This section reports the band gaps of 20 crystals of space group I-42m. The values were computed at the PBEsol level using GPAW. Before these calculations, all structures were relaxed with PBE. The column of mean atomic masses is derived from the formula, not from the calculations.

```
crystal     mean atomic mass (u)  band gap (eV)
Zr3SnO8                       43          3.546
FeCu2SnS4                     54          0.000
Cu2HgI4                      119          0.548
Si7Ge                         34          0.402
ZrHf3O8                       63          4.356
Si7Sn                         39          0.365
Cu2ZnSnS4                     55          0.000
Zn4TeSe2S                     72          1.116
Zr2HfTiS8                     55          0.656
CrCu2SnS4                     53          0.000
Zr3TiO8                       37          3.357
HfAu4S4                      122          0.000
MnAl2Te4                      88          0.774
Si7C                          26          0.281
CaTi2PbO6                     44          1.884
MnCu2SnS4                     54          0.000
NaMn2InTe4                    95          1.039
HfAg4S4                       82          0.922
HfCu4S4                       62          1.379
Ga4As3N                       65          0.000
```

The band gap decreases at every step of the series HfCu4S4 1.379 eV, HfAg4S4 0.922 eV, HfAu4S4 0.000 eV. The band gap does not follow the mean atomic mass in any evident way.